For 8 crystals of three elements, we calculate the densities with PET-OMat-S, running the calculations in UPET 0.3.1, and collect the results in the table below. We take the mean atomic mass straight from each formula rather than from the calculations.

| crystal | mean atomic mass (u) | density (g/cm³) |
|---|---|---|
| BaCu3O4 (Cmmm) | 49 | 5.236 |
| CoNi3Si8 (Cmmm) | 38 | 4.855 |
| GePb3S4 (P4/mmm) | 103 | 6.684 |
| Al2B3N5 (C2) | 16 | 3.391 |
| Li2TiAu (P4/mmm) | 65 | 6.732 |
| MgV2C2 (P4mm) | 30 | 3.480 |
| Mg3MnO4 (Pm-3m) | 24 | 3.903 |
| NaLiPd6 (C2/m) | 84 | 8.981 |

- Crystals with a higher density mostly have a higher mean atomic mass as well.
- With a density of 6.732 g/cm³, Li2TiAu outranks GePb3S4 at 6.684 g/cm³. Its mean atomic mass, however, comes out lower: 65 u for Li2TiAu against 103 u for GePb3S4.
- To get the density, divide the mean atomic mass by the volume per atom. Mass in u over volume in Å³, times 1.6605, yields g/cm³.
- No crystal here has a density above that of NaLiPd6, 8.981 g/cm³, and none falls below that of Al2B3N5, 3.391 g/cm³.
- GePb3S4 and Li2TiAu have nearly the same density, 6.684 g/cm³ and 6.732 g/cm³, but clearly different mean atomic masses, 103 u and 65 u.